Crystals with the rock-salt structure that contain arsenic compared by density and lattice parameter a

Here are 9 crystals with the rock-salt structure that contain arsenic with their density and lattice parameter a, all calculated with MACE-MPA-0 in MACE 0.3.16.

```
crystal  density (g/cm³)  a (Å)
TaAs              11.858   5.23
AlAs               4.610   5.28
ScAs               4.809   5.49
InAs               6.734   5.72
TmAs               8.512   5.75
SnAs               6.727   5.76
HoAs               8.174   5.80
DyAs               7.965   5.83
TbAs               7.730   5.86
```

TaAs has the smallest lattice parameter a, 5.23 Å, and TbAs the largest, 5.86 Å. Sorting by lattice parameter a does not bring the density into any clear order in this set.